## Films with (110) faces: calculated band gap and ionisation energy

Below are 8 films with (110) faces. For each one, VASP calculations at the LDA level give the band gap and ionisation energy shown. A separate PBEsol relaxation fixed the crystal structures before this step.

```
crystal,crystal structure,film,band gap (eV),ionisation energy (eV)
Li3ICl2(110),I4/mmm,13.7 Å,4.531,6.346
AlGaO3(110),C2/m,11.6 Å,1.933,6.240
HfTiO4(110),Pmc2_1,3.6 Å,3.724,7.760
Hg2TeSe(110),Pmc2_1,11.6 Å,0.282,5.254
PtSnS4(110),Imma,10.2 Å,0.558,6.026
Mg3ZnO4(110),P4/mmm,10.6 Å,2.454,5.124
SiO2(110),C222_1,4.4 Å,5.376,8.675
GeSn(110),zinc blende,"4.3 Å, H-capped",1.399,5.035
```

The ionisation energy is highest for SiO2(110), at 8.675 eV, and lowest for GeSn(110), at 5.035 eV. Sort the table by band gap, and the ionisation energy mostly increases along with it. Mg3ZnO4(110) and PtSnS4(110) go against the tendency. The band gap of Mg3ZnO4(110) is larger (2.454 eV, compared with 0.558 eV), and still its ionisation energy is lower: 5.124 eV compared with 6.026 eV. The mean ionisation energy is 6.950 eV for the 4 crystals that contain oxygen and 5.665 eV for the rest.